For 15 films with (0001) faces, the work function and surface energy were calculated with PBE in Quantum ESPRESSO 7.5 and are given in the table.

```json
[
  {"crystal": "Zn(0001)", "crystal structure": "hcp", "film": "10.2 Å", "work function (eV)": 4.217, "surface energy (J/m²)": 0.29},
  {"crystal": "Te(0001)", "crystal structure": "P3_121", "film": "13.9 Å", "work function (eV)": 4.725, "surface energy (J/m²)": 0.47},
  {"crystal": "ScCd3(0001)", "crystal structure": "P6_3/mmc", "film": "4.9 Å", "work function (eV)": 3.988, "surface energy (J/m²)": 0.73},
  {"crystal": "Ag3Au(0001)", "crystal structure": "P6_3/mmc", "film": "7.2 Å", "work function (eV)": 4.636, "surface energy (J/m²)": 0.76},
  {"crystal": "Ag(0001)", "crystal structure": "R-3m", "film": "14.6 Å", "work function (eV)": 4.415, "surface energy (J/m²)": 0.76},
  {"crystal": "AlAg(0001)", "crystal structure": "R-3m", "film": "9.0 Å", "work function (eV)": 4.613, "surface energy (J/m²)": 0.82},
  {"crystal": "WSn2(0001)", "crystal structure": "P6_222", "film": "10.0 Å", "work function (eV)": 4.200, "surface energy (J/m²)": 0.85},
  {"crystal": "Sc3Cd(0001)", "crystal structure": "P6_3/mmc", "film": "15.6 Å", "work function (eV)": 3.677, "surface energy (J/m²)": 1.17},
  {"crystal": "Mn3Sn(0001)", "crystal structure": "P6_3/mmc", "film": "6.5 Å", "work function (eV)": 4.387, "surface energy (J/m²)": 1.57},
  {"crystal": "Hf(0001)", "crystal structure": "hcp", "film": "22.7 Å", "work function (eV)": 4.384, "surface energy (J/m²)": 1.72},
  {"crystal": "Ni(0001)", "crystal structure": "hcp", "film": "12.3 Å", "work function (eV)": 5.074, "surface energy (J/m²)": 1.86},
  {"crystal": "MoSi2(0001)", "crystal structure": "P6_222", "film": "8.8 Å", "work function (eV)": 4.189, "surface energy (J/m²)": 2.03},
  {"crystal": "TiNi3(0001)", "crystal structure": "P6_3/mmc", "film": "14.6 Å", "work function (eV)": 4.973, "surface energy (J/m²)": 2.10},
  {"crystal": "WMo3(0001)", "crystal structure": "R-3m", "film": "3.7 Å", "work function (eV)": 4.083, "surface energy (J/m²)": 3.12},
  {"crystal": "W3Mo(0001)", "crystal structure": "R-3m", "film": "3.7 Å", "work function (eV)": 4.041, "surface energy (J/m²)": 3.37}
]
```

No clear relation between the work function and the surface energy is seen in this table. A surface energy of 3.37 J/m² is calculated for W3Mo(0001), the highest value in the table. The lowest, 0.29 J/m², belongs to Zn(0001).